This report covers 14 point defects in crystals that contain sulfur. Their maximum shift of a host atom, defect formation energy and outward shift of the neighbours were obtained from PBE+D3(BJ) calculations carried out with VASP 6.6.1.

```
crystal     crystal structure                                                      defect  max. shift of a host atom (Å)  defect formation energy (eV)  mean outward shift of neighbours (Å)
In4Se3S                  P3m1                  Se vacancy (site 3 of 3), cell of 31 atoms                          0.269                          2.21                                 −0.26
GeSnSe3S                   Pm  Sn-on-Ge antisite (next to 1 S and 5 Se), cell of 24 atoms                          0.104                         −0.64                                  0.09
Ti2Sn2SeS7               P3m1           Sn-on-Ti antisite (next to 6 S), cell of 36 atoms                          0.129                          2.89                                  0.12
HfSnSe2S2                  Pm  Se-on-S antisite (next to 1 Hf and 2 Sn), cell of 24 atoms                          0.077                          0.32                                  0.03
Sb4Te5S                    P1           Sb-on-Te antisite (site 2 of 5), cell of 30 atoms                          0.189                          0.73                                 −0.08
Ga8Se7S                    P1                  Ga vacancy (site 7 of 8), cell of 31 atoms                          1.236                          2.29                                 −0.28
TaMoTeS3                 P3m1                   S vacancy (site 3 of 3), cell of 23 atoms                          0.054                          3.55                                 −0.02
TaWS4                   P-6m2                                Ta vacancy, cell of 23 atoms                          0.070                          5.57                                  0.02
WSeS                    P-6m2                   S vacancy (site 2 of 2), cell of 35 atoms                          0.042                          3.61                                 −0.04
NbW3SeS7                   Pm                   S vacancy (site 1 of 7), cell of 23 atoms                          0.082                          3.38                                 −0.05
PtS2                CdI2 type                          S-on-Pt antisite, cell of 27 atoms                          0.095                          0.73                                  0.09
WMoSe2S2                P-6m2                         Se-on-Mo antisite, cell of 24 atoms                          0.458                          5.38                                  0.19
Pt3Te2Se3S               P3m1                 Pt vacancy (next to 6 Se), cell of 35 atoms                          0.184                          2.77                                  0.13
WMo3Se4S4                P3m1                  Mo vacancy (site 3 of 3), cell of 35 atoms                          0.186                          5.76                                  0.01
```

In the outward shift of the neighbours column the two ends are the Se-on-Mo antisite in WMoSe2S2 and the Ga vacancy in Ga8Se7S: the Se-on-Mo antisite in WMoSe2S2 has the largest outward shift of the neighbours with 0.19 Å, and the Ga vacancy in Ga8Se7S the smallest outward shift of the neighbours with −0.28 Å. We looked for a trend between the outward shift of the neighbours and the maximum shift of a host atom here and found none worth stating. Each defect is neutral, and its energy is counted for atoms exchanged with the pure elements.